The table covers 9 crystals that contain silicon. Their formation energy, density, mean nearest-neighbour distance and effective electron mass were not measured but calculated, using PBEsol as implemented in the unnamed plane-wave code.

\begin{tabular}{lrrrrr}
\hline
crystal & structure & formation energy (eV/atom) & density (g/cm³) & mean nearest-neighbour distance (Å) & electron mass (mₑ) \\
\hline
Ti2Si3SnO12 & P1 & -2.646 & 2.9 & 1.6818 & 1.3 \\
TiSiGeSnO8 & P1 & -2.206 & 2.9 & 1.7188 & 1.0 \\
Ti2SiPbO8 & P3m1 & -2.279 & 2.6 & 1.7399 & 0.8 \\
Li4Zn2SiGeO8 & Pm & -2.128 & 3.9 & 1.7976 & 0.4 \\
Mg4SiSnO8 & F-43m & -2.539 & 4.2 & 1.8726 & 0.3 \\
Zn3CdSiSnO8 & R3m & -1.631 & 6.2 & 1.8935 & 0.2 \\
Ag2SiSe3 & Cmc2\_1 & -0.222 & 5.6 & 2.3722 & 0.1 \\
BaNa2SiS4 & I-42m & -1.349 & 2.9 & 2.4121 & 0.5 \\
CdAg2SiSe4 & I-42m & -0.316 & 5.6 & 2.4196 & 0.1 \\
\hline
\end{tabular}

In most pairs of crystals, the one with the larger mean nearest-neighbour distance also had the higher formation energy. An example that did not follow was Mg4SiSnO8 against TiSiGeSnO8. The mean nearest-neighbour distance was 1.8726 Å for Mg4SiSnO8 and 1.7188 Å for TiSiGeSnO8, yet the formation energy of Mg4SiSnO8 (-2.539 eV/atom) was lower than that of TiSiGeSnO8 (-2.206 eV/atom). Of all entries, Ag2SiSe3 had the highest formation energy, at -0.222 eV/atom, and Ti2Si3SnO12 the lowest, at -2.646 eV/atom. The 6 crystals that contain oxygen averaged -2.238 eV/atom in formation energy, while all other crystals averaged -0.629 eV/atom.